The distance to the site's neighbours and change in volume per atom below are computed values. We got them with SevenNet-l3i5+D3(BJ) in SevenNet 0.13.0, for 20 point defects in crystals that contain silicon.

| crystal | crystal structure | defect | mean distance to neighbours (Å) | change in volume (%) |
|---|---|---|---|---|
| Si3GeSn4 | Pmm2 | 8.33% As | 2.58 | 0.7 |
| Co4Si3Ge | R3 | Cu-doped, cell of 32 atoms | 2.57 | 0.9 |
| CoSi | P2_13 | 3.12% Al | 2.56 | 1.0 |
| CrSiTe3 | R-3 | Al-doped, cell of 30 atoms | 2.54 | −0.1 |
| SrSi2 | P4_132 | 12.5% Ge | 2.47 | 1.6 |
| Cu2HgSiSe4 | I-4 | Ge-doped, cell of 32 atoms | 2.42 | 0.8 |
| SiSe2 | Ibam | 12.5% Al, +1% biaxial strain in the (100) plane | 2.41 | −2.7 |
| Zr3Si3N8 | R3 | 12.5% S | 2.41 | 0.9 |
| Si7SnC8 | Cm | 14.3% Bi | 2.23 | 8.7 |
| HfSiO4 | I4_1/amd | Zr-doped, cell of 36 atoms | 2.21 | 0.5 |
| Si3N4 | P31c | S-doped, cell of 28 atoms | 2.16 | 2.7 |
| Si2N2O | Cmc2_1 | S-doped, cell of 30 atoms | 2.15 | 2.3 |
| Hf2SiSnO8 | I-4m2 | Zr-doped, cell of 24 atoms | 2.08 | 0.7 |
| Si2GeN4 | P2_1/m | 12.5% Sb | 1.98 | 3.9 |
| Si2SnC3 | Imm2 | N-doped, cell of 30 atoms | 1.86 | −0.8 |
| Si5GeN8 | Pm | Al-doped, cell of 28 atoms | 1.82 | 1.7 |
| LaLuSi2O7 | C2 | 16.7% Al | 1.76 | 1.0 |
| SiO2 | P3_121 | N-doped, cell of 27 atoms | 1.74 | 0.5 |
| SiC2N4 | Pn-3m | Ga-doped, cell of 56 atoms | 1.70 | −9.4 |
| SiC | Cmmm | B-doped, cell of 28 atoms | 1.48 | 1.0 |

For the distance to the site's neighbours, the two ends are Si3GeSn4 with 8.33% As at 2.58 Å and B-doped SiC at 1.48 Å. What about the distance to the site's neighbours and the change in volume per atom? In this table I don't see a clear link between them. Si7SnC8 with 14.3% Bi and Zr-doped HfSiO4 have nearly equal distances to the site's neighbours, 2.23 Å and 2.21 Å. Their changes in volume per atom differ clearly, 8.7 % and 0.5 %.